Here are 13 films that contain yttrium with their mean nearest-neighbour distance and surface energy. None of these numbers were measured. They come from MACE-MPA-0+D3(BJ) calculations run in MACE 0.3.16.

| crystal | crystal structure | film | mean nearest-neighbour distance (Å) | surface energy (J/m²) |
|---|---|---|---|---|
| YNiBi(110) | half-Heusler | 13.5 Å | 2.74 | 1.44 |
| YN(001) | rock salt | 7.3 Å | 2.40 | 1.52 |
| Y2O3(0001) | P-3m1 | 17.3 Å | 2.28 | 1.08 |
| YSc2N3(010) | Immm | 6.9 Å | 2.26 | 1.68 |
| LaYO3(11-20) | P3m1 | 7.6 Å | 2.23 | 1.40 |
| Y2Sc2InN5(110) | I4mm | 7.0 Å | 2.23 | 1.38 |
| YScIn2N4(010) | C2/m | 8.3 Å | 2.23 | 2.12 |
| La2LuYO6(11-20) | P3m1 | 7.6 Å | 2.21 | 1.37 |
| YScInN3(11-20) | P3m1 | 10.0 Å | 2.19 | 2.21 |
| Ba2YTaO6(110) | Fm-3m | 6.0 Å | 2.13 | 1.52 |
| YScAl2N4(11-20) | R-3m | 7.8 Å | 2.03 | 2.55 |
| YScAlN3(11-20) | P3m1 | 6.3 Å | 1.99 | 2.15 |
| YTaO4(010) | P2/c | 16.3 Å | 1.98 | 0.93 |

The surface energy and the mean nearest-neighbour distance vary here without a clear connection. At the top for mean nearest-neighbour distance stands YNiBi(110), with 2.74 Å. At the bottom stands YTaO4(010), with 1.98 Å.